Calculated density, density of states near the Fermi level and lattice parameter a, crystals of space group P2_13 that contain germanium

The following table holds density, density of states near the Fermi level and lattice parameter a of 6 crystals of space group P2_13 that contain germanium, as computed with PBE in GPAW 26.7.0. The column of mean atomic mass comes from the chemical formula alone.

```
crystal	density (g/cm³)	DOS within 0.2 eV of the Fermi level (states/eV per atom)	a (Å)	mean atomic mass (u)
MoGe	8.987	0.8	4.995	84.3
PtGe	13.252	0.3	5.120	133.9
NiGe	8.241	0.4	4.730	65.7
FeGe	8.368	0.9	4.672	64.2
PdGe	9.195	0.3	5.057	89.5
MnGe	7.862	0.5	4.759	63.8
```

PtGe has the largest lattice parameter a in the table, at 5.120 Å, and FeGe the smallest, at 4.672 Å. We see a general tendency for a higher mean atomic mass to go with a larger lattice parameter a. Not every pair follows the pattern. For NiGe and MnGe, the mean atomic masses are 65.7 u and 63.8 u, so NiGe has the higher mean atomic mass, yet the lattice parameters a are 4.730 Å and 4.759 Å, and the lattice parameter a of NiGe is the smaller one. Down one group of the periodic table the lattice parameter a increases step by step: NiGe 4.730 Å, PdGe 5.057 Å, PtGe 5.120 Å.